Table of mean nearest-neighbour distance and density, crystals that contain germanium

Below are mean nearest-neighbour distance and density of 9 crystals that contain germanium. The values come from rigid-ion Morse calculations run in LAMMPS.

| crystal | structure | mean nearest-neighbour distance (Å) | density (g/cm³) |
|---|---|---|---|
| LiAlSiGeO6 | C2 | 1.692 | 3.7 |
| Al4Si2GeSnO14 | Cm | 1.694 | 4.1 |
| Ti2GeSnO8 | R3m | 1.764 | 2.4 |
| SiGe2SnO8 | Cmmm | 1.883 | 6.0 |
| SiGeSn2O8 | Pmmn | 1.886 | 6.2 |
| Ge3SnO8 | Immm | 1.905 | 6.4 |
| GeSnO4 | Cmmm | 1.914 | 6.6 |
| GeSn3O8 | P2 | 1.954 | 6.9 |
| SrGeO3 | R32 | 2.020 | 5.5 |

As a rule, the mean nearest-neighbour distance is larger in crystals whose density is higher. An exception: Ge3SnO8 has a higher density than SrGeO3 (6.4 g/cm³, 5.5 g/cm³), while its mean nearest-neighbour distance of 1.905 Å is smaller than the 2.020 Å of SrGeO3. The highest density in the table belongs to GeSn3O8 (6.9 g/cm³), the lowest to Ti2GeSnO8 (2.4 g/cm³).

Calculations like these say nothing about synthesis. Some of the crystals listed exist only on paper.